## The effective electron mass and band gap of crystals that contain gallium

We calculate the effective electron mass and band gap of 8 crystals that contain gallium with LDA, using CP2K, and collect the values in the table below. The crystal structures come from an earlier relaxation with PBEsol. Unlike the other values, the mean atomic mass follows from the formula and requires no calculation. Band gaps calculated with LDA are usually smaller than measured ones.

```
crystal             electron mass (mₑ)  band gap (eV)  mean atomic mass (u)
Sc2Al3GaN6 (Cm)                   0.30           3.16                 27.05
Sc2AlGaN4 (Cm)                    0.39           0.89                 30.33
ScAlGa2O6 (P1)                    0.35           2.95                 30.74
GaAlN2 (Pmc2_1)                   0.25           3.05                 31.18
AlGaInN3 (Cc)                     0.17           1.35                 42.26
AlGa3SbAsP2 (Aem2)                0.15           0.39                 61.85
AlGaInAs3 (Imm2)                  0.03           0.32                 72.72
GaAlSb2 (Pmc2_1)                  0.13           0.44                 85.06
```

- Sc2AlGaN4 has the largest effective electron mass in the table, 0.39 mₑ, and AlGaInAs3 has the smallest, 0.03 mₑ.
- The table shows a general tendency for the mean atomic mass to decrease as the effective electron mass increases, although not in every case.
- Sc2AlGaN4 and Sc2Al3GaN6 go against this tendency: Sc2AlGaN4 has the larger effective electron mass (0.39 mₑ against 0.30 mₑ), yet its mean atomic mass is higher (30.33 u against 27.05 u).
- Averaged over the 3 crystals that contain scandium, the effective electron mass is 0.35 mₑ, compared with 0.15 mₑ for the rest.